This table contains calculated values of maximum shift of a host atom and outward shift of the neighbours for 11 gold vacancies. The calculations used PBE and were carried out in VASP.

| crystal | crystal structure | defect | max. shift of a host atom (Å) | mean outward shift of neighbours (Å) |
|---|---|---|---|---|
| CoAuSi4 | C2/m | Au vacancy, −0.8% biaxial strain in the (10-10) plane, cell of 23 atoms | 1.344 | -0.191 |
| MgAu2SiO4 | P-3m1 | Au vacancy, cell of 31 atoms | 0.868 | -0.562 |
| Cu2AuSn | Amm2 | Au vacancy, cell of 31 atoms | 0.370 | -0.100 |
| InAgAu3 | P3m1 | Au vacancy (next to 2 Ag, 6 Au and 3 In), cell of 29 atoms | 0.344 | -0.148 |
| InAuSe2 | – | Au vacancy, sheet, cell of 35 atoms | 0.259 | -0.258 |
| La2Au3Sb | Pmm2 | Au vacancy (next to 1 Au and 2 Sb), +1% biaxial strain in the (001) plane, cell of 23 atoms | 0.232 | -0.208 |
| Au5Sn | R32 | Au vacancy (next to 10 Au and 2 Sn), cell of 23 atoms | 0.116 | -0.058 |
| CuAu2 | P-3m1 | Au vacancy, cell of 26 atoms | 0.102 | -0.060 |
| Au2PdPt | P2/m | Au vacancy (next to 6 Au, 2 Pd and 4 Pt), cell of 31 atoms | 0.094 | -0.057 |
| Cu2Au | CdI2 type | Au vacancy, cell of 26 atoms | 0.077 | -0.053 |
| Au | fcc | Au vacancy, cell of 26 atoms | 0.058 | -0.058 |

The largest maximum shift of a host atom in the table belongs to the Au vacancy in CoAuSi4 (1.344 Å), the smallest to the Au vacancy in Au (0.058 Å). Outward shift of the neighbours and maximum shift of a host atom tend to move in opposite directions in this table. Compare the Au vacancy in Cu2AuSn (outward shift of the neighbours -0.100 Å, maximum shift of a host atom 0.370 Å) with the Au vacancy in La2Au3Sb (outward shift of the neighbours -0.208 Å, maximum shift of a host atom 0.232 Å). Here the crystal with the larger outward shift of the neighbours has the larger maximum shift of a host atom.